**Densities of states near the Fermi level for a set of crystals of space group Imm2**

Calculations with GPAW 26.7.0 at the WC level furnish the densities of states near the Fermi level of the 6 crystals of space group Imm2 collected in the following table. Structural relaxation had been carried out in advance with PBE. It should be borne in mind that the mean atomic mass follows from the formula rather than from the calculations.

```
crystal    DOS within 0.2 eV of the Fermi level (states/eV per atom)  mean atomic mass (u)
TiVO4                                                          0.489                  27.1
SrRu2PbO6                                                      0.547                  59.3
BaRu2PbO6                                                      0.480                  64.3
Zn2CrTe3                                                       0.419                  94.3
TaWN2                                                          0.353                  98.2
Ga5Bi3P2                                                       0.078                 103.8
```

The density of states near the Fermi level is highest for SrRu2PbO6, with 0.547 states/eV per atom, and lowest for Ga5Bi3P2, with 0.078 states/eV per atom. A higher mean atomic mass tends to go with a lower density of states near the Fermi level in this table. Compare SrRu2PbO6 with TiVO4. With 59.3 u against 27.1 u, SrRu2PbO6 has a higher mean atomic mass, yet its density of states near the Fermi level of 0.547 states/eV per atom is higher than the 0.489 states/eV per atom of TiVO4. Those crystals that contain oxygen, 3 in number, average 0.505 states/eV per atom in density of states near the Fermi level, whereas the rest average 0.283 states/eV per atom.